## Crystals of space group I-4m2 that contain germanium: density of states near the Fermi level, density and volume per atom

Listed below are 10 crystals of space group I-4m2 that contain germanium with their density of states near the Fermi level, density and volume per atom. These are calculated values, obtained with PBE in VASP 6.6.1.

```json
[
  {"crystal": "Si5Ge4C", "DOS within 0.2 eV of the Fermi level (states/eV per atom)": 0.07, "density (g/cm³)": 3.834, "volume per atom (Å³)": 19.2},
  {"crystal": "GeSn3C2", "DOS within 0.2 eV of the Fermi level (states/eV per atom)": 0.12, "density (g/cm³)": 6.163, "volume per atom (Å³)": 20.3},
  {"crystal": "Si5Ge3C2", "DOS within 0.2 eV of the Fermi level (states/eV per atom)": 0.13, "density (g/cm³)": 3.831, "volume per atom (Å³)": 16.6},
  {"crystal": "InGeSbS4", "DOS within 0.2 eV of the Fermi level (states/eV per atom)": 0.14, "density (g/cm³)": 4.540, "volume per atom (Å³)": 22.9},
  {"crystal": "Ge3SnPb2", "DOS within 0.2 eV of the Fermi level (states/eV per atom)": 0.16, "density (g/cm³)": 6.438, "volume per atom (Å³)": 32.3},
  {"crystal": "Ge5SnPb4", "DOS within 0.2 eV of the Fermi level (states/eV per atom)": 0.19, "density (g/cm³)": 6.643, "volume per atom (Å³)": 32.8},
  {"crystal": "LaGaGe", "DOS within 0.2 eV of the Fermi level (states/eV per atom)": 0.39, "density (g/cm³)": 6.569, "volume per atom (Å³)": 23.7},
  {"crystal": "ZrSi2Ge3", "DOS within 0.2 eV of the Fermi level (states/eV per atom)": 0.42, "density (g/cm³)": 4.149, "volume per atom (Å³)": 24.4},
  {"crystal": "ScInGeTe4", "DOS within 0.2 eV of the Fermi level (states/eV per atom)": 0.42, "density (g/cm³)": 5.716, "volume per atom (Å³)": 30.8},
  {"crystal": "LaGeSn", "DOS within 0.2 eV of the Fermi level (states/eV per atom)": 0.44, "density (g/cm³)": 6.582, "volume per atom (Å³)": 27.8}
]
```

- The density and the volume per atom tend to rise together: crystals with a higher density mostly show a larger volume per atom.
- An exception can be seen in GeSn3C2, whose density (6.163 g/cm³) is higher than that of ZrSi2Ge3 (4.149 g/cm³), while its volume per atom (20.3 Å³) is smaller than that of ZrSi2Ge3 (24.4 Å³).
- The relation used throughout is that density equals the mean atomic mass divided by the volume per atom. The factor 1.6605 converts from u per Å³ to g/cm³.